### Maximum shift of a host atom and outward shift of the neighbours of point defects in crystals that contain germanium

For 6 point defects in crystals that contain germanium, the maximum shift of a host atom and outward shift of the neighbours shown below come from calculations with MACE-MPA-0, run in MACE 0.3.16.

```
crystal	crystal structure	defect	max. shift of a host atom (Å)	mean outward shift of neighbours (Å)
Si3Ge	P3m1	Ge vacancy (site 4 of 4), cell of 47 atoms	0.319	-0.29
SiGeN2O	Cc	Si-on-Ge antisite, cell of 30 atoms	0.196	-0.10
Si4Ge2SnC3	P3m1	Ge-on-Si antisite (site 1 of 4), cell of 30 atoms	0.115	0.00
PdIrGe	P4/nmm	Ir vacancy, cell of 23 atoms	0.535	-0.14
CuIrGeS4	Imma	Ir-on-Ge antisite, cell of 28 atoms	0.095	-0.07
Ga4GeO8	C2/m	O vacancy (next to 1 Ga and 2 Ge), cell of 25 atoms	0.340	-0.10
```

By and large, the larger the outward shift of the neighbours, the smaller the maximum shift of a host atom. The tendency has exceptions, among them the Ge-on-Si antisite in Si4Ge2SnC3 and the Ir-on-Ge antisite in CuIrGeS4. Although the outward shift of the neighbours of the Ge-on-Si antisite in Si4Ge2SnC3 is larger, at 0.00 Å against −0.07 Å, its maximum shift of a host atom is larger: 0.115 Å against 0.095 Å. The Ir vacancy in PdIrGe tops the list for maximum shift of a host atom with 0.535 Å, while the Ir-on-Ge antisite in CuIrGeS4 comes last with 0.095 Å.